## Table of lattice parameter c, minimum direct gap and Young's modulus for crystals with the wurtzite structure

This report covers 10 crystals with the wurtzite structure. Their lattice parameter c, minimum direct gap and Young's modulus were obtained from PBEsol calculations carried out with VASP.

| crystal | c (Å) | minimum direct gap (eV) | Young's modulus (GPa) |
|---|---|---|---|
| CuH | 4.48 | 1.416 | 95 |
| GaN | 5.18 | 1.901 | 272 |
| BP | 5.28 | 2.684 | 372 |
| BeS | 5.63 | 5.027 | 159 |
| LiCl | 6.17 | 5.850 | 21 |
| ZnSe | 6.54 | 1.275 | 74 |
| LiBr | 6.62 | 4.827 | 16 |
| AgCl | 6.67 | 1.044 | 7 |
| MgSe | 6.78 | 2.524 | 40 |
| AgI | 7.45 | 1.233 | 18 |

A lower Young's modulus is usually found in the crystals with a larger lattice parameter c, although not in every case. The tendency does not hold for BP and CuH. The lattice parameter c of BP is larger, 5.28 Å compared with 4.48 Å, but its Young's modulus, 372 GPa, is higher than that of CuH, 95 GPa. In the lattice parameter c column the two ends are AgI and CuH: AgI has the largest lattice parameter c with 7.45 Å, and CuH the smallest lattice parameter c with 4.48 Å.